Calculated with PBEsol in VASP 6.6.1, the formation energy and elastic constant C33 of 12 crystals of space group P3m1 are summarized in the following table.

```
crystal,formation energy (eV/atom),C33 (GPa)
Si2SnC3,0.22,449
Si3Ge2Sn,0.09,156
TiAlAg,-0.08,217
Si3GeC4,-0.10,519
In2Ni2Au,-0.18,260
Al6Sb3As2P,-0.24,126
Zn2HgTe3,-0.29,85
Mg2HgAs2,-0.35,93
SrAlSiH,-0.47,59
BeHgS2,-0.49,183
TaVC,-0.54,476
Al3CuPt,-0.61,311
```

Comparing the formation energy with the elastic constant C33 across the table reveals no clear trend. The 4 crystals that contain silicon have a mean formation energy of -0.07 eV/atom, compared with -0.35 eV/atom for the rest.